Here we collect the band gap and formation energy of 9 crystals of space group Pmm2. The values come from calculations with PBEsol, run in VASP. The mean atomic mass is set by the formula of each crystal. The calculations do not affect it. Band gaps calculated with PBEsol are usually smaller than measured ones.

```
crystal      band gap (eV)  mean atomic mass (u)  formation energy (eV/atom)
Zr3Ta3Sn2              0.0                 131.7                     -0.1831
LaNbPb2S2O4            1.3                  77.4                     -1.6614
Co3Cu3Sn2              0.0                  75.6                      0.0424
AlGa3Sb2P2             0.2                  67.7                     -0.2100
NbSn2BiO6              1.6                  63.5                     -1.6840
K2In2TeSO2             0.0                  62.4                     -1.0228
Ti2GaTlS6              0.6                  56.2                     -0.7718
NaLaZr2O6              3.4                  44.0                     -3.2595
B4As3N                 0.0                  35.3                      0.0085
```

The formation energy tends to fall as the band gap rises. When the band gap is larger, the formation energy is mostly lower. AlGa3Sb2P2 and K2In2TeSO2 break the pattern. The band gap is 0.2 eV for AlGa3Sb2P2 and 0.0 eV for K2In2TeSO2. The formation energy is -0.2100 eV/atom for AlGa3Sb2P2 and -1.0228 eV/atom for K2In2TeSO2, so that of AlGa3Sb2P2 is higher.